The table covers 6 point defects in crystals that contain gallium. Each row gives the substitution energy and distance to the site's neighbours as calculated with PBE+D3 in CP2K.

| crystal | crystal structure | defect | substitution energy (eV) | mean distance to neighbours (Å) |
|---|---|---|---|---|
| Al2GaAsP2 | P3m1 | Zn-doped, cell of 24 atoms | 1.1 | 2.4267 |
| GaInS2 | R3m | Zn-doped, cell of 28 atoms | 0.5 | 2.4485 |
| GaIn2P3 | P3m1 | Mg-doped, cell of 24 atoms | 0.0 | 2.5078 |
| Ga3Sb2As | I-4m2 | Sn-doped, cell of 30 atoms | 0.9 | 2.6662 |
| GaAgTe2 | I-42d | Zn-doped, cell of 32 atoms | 0.1 | 2.6900 |
| Li4GaAu2Pb | R3m | Sn-doped, cell of 32 atoms | −0.4 | 2.9621 |

The distance to the site's neighbours ranges from 2.4267 Å for Zn-doped Al2GaAsP2 up to 2.9621 Å for Sn-doped Li4GaAu2Pb. The distance to the site's neighbours and the substitution energy tend to move in opposite directions in this table. Compare Sn-doped Ga3Sb2As with Zn-doped GaInS2: at 2.6662 Å against 2.4485 Å, the distance to the site's neighbours of Sn-doped Ga3Sb2As is larger, while its substitution energy of 0.9 eV is higher than the 0.5 eV of Zn-doped GaInS2.

Only neutral defects are considered, with the pure elements as the source and sink of atoms.